**Calculated mean nearest-neighbour distance, surface energy, electron affinity and band gap of films that contain oxygen**

My calculations with revPBE in SIESTA gave the mean nearest-neighbour distance, surface energy, electron affinity and band gap of the 8 films that contain oxygen shown in the table.

| crystal | crystal structure | film | mean nearest-neighbour distance (Å) | surface energy (J/m²) | electron affinity (eV) | band gap (eV) |
|---|---|---|---|---|---|---|
| NaBiO2(001) | C2/c | 9.6 Å | 2.2546 | 0.28 | 2.4 | 1.8 |
| HfGeO4(10-10) | P6_3mc | 5.2 Å | 1.8091 | 1.06 | 4.2 | 1.2 |
| In2O3(0001) | R-3c | 4.9 Å | 2.0808 | 1.01 | 4.3 | 1.3 |
| YTaO4(100) | I-4m2 | 8.0 Å | 1.9871 | 0.53 | 2.7 | 3.5 |
| Ta2O5(010) | Pmmn | 19.7 Å | 1.9170 | 0.57 | 4.1 | 1.1 |
| HfO2(001) | rutile | 4.8 Å | 2.0110 | 2.12 | 1.7 | 2.8 |
| TiO2(001) | rutile | 7.4 Å | 1.8878 | 1.44 | 3.9 | 1.4 |
| Nb2O5(100) | C2/m | 6.5 Å | 1.8774 | 0.58 | 3.7 | 1.8 |

There is a rough trend in the table. The crystals with a larger band gap usually have a smaller electron affinity. I noticed at least one case that does not fit. With 1.3 eV, the band gap of In2O3(0001) is larger than the 1.1 eV of Ta2O5(010), but the electron affinity of In2O3(0001) is larger, at 4.3 eV against 4.1 eV. At the top of the range for band gap is YTaO4(100) with 3.5 eV, and at the bottom is Ta2O5(010) with 1.1 eV.